Poisson's ratio, bulk modulus and transverse speed of sound of selected crystals that contain tantalum

Using PET-MAD-S 1.6 within UPET 0.3.1, we calculated the Poisson's ratio, bulk modulus and transverse speed of sound of 9 crystals that contain tantalum. The results are collected in the table. The mean atomic mass listed in the table is derived from the composition rather than from the calculations.

| crystal | structure | Poisson's ratio | bulk modulus (GPa) | mean atomic mass (u) | transverse speed of sound (km/s) |
|---|---|---|---|---|---|
| TaMo3N4 | P2/m | 0.2567 | 283 | 65.60 | 3.93 |
| Ta3WC4 | C2/c | 0.2687 | 279 | 96.84 | 3.22 |
| Ta6CN5 | P2/m | 0.3437 | 260 | 97.31 | 2.47 |
| TiTa5C6 | C2/m | 0.2509 | 253 | 85.39 | 3.42 |
| Ta3V2C5 | C2/m | 0.2450 | 243 | 70.48 | 3.63 |
| TaNbB2 | P4/mmm | 0.2482 | 241 | 73.87 | 3.82 |
| Ta7Ir | Pm-3 | 0.3064 | 173 | 182.36 | 2.11 |
| TaNb3As2P2 | Cm | 0.2543 | 164 | 83.93 | 3.40 |
| Zr3TaSi2Ge2 | Pm | 0.2570 | 137 | 82.01 | 3.20 |

Of all entries, Ta6CN5 shows the highest Poisson's ratio, 0.3437, whereas the Poisson's ratio of Ta3V2C5, 0.2450, is the lowest. Crystals with a higher Poisson's ratio tend to have a lower transverse speed of sound. This tendency is not without exceptions. Although TaMo3N4 has the higher Poisson's ratio (0.2567 against 0.2509 for TiTa5C6), its transverse speed of sound of 3.93 km/s is higher than that of TiTa5C6, 3.42 km/s.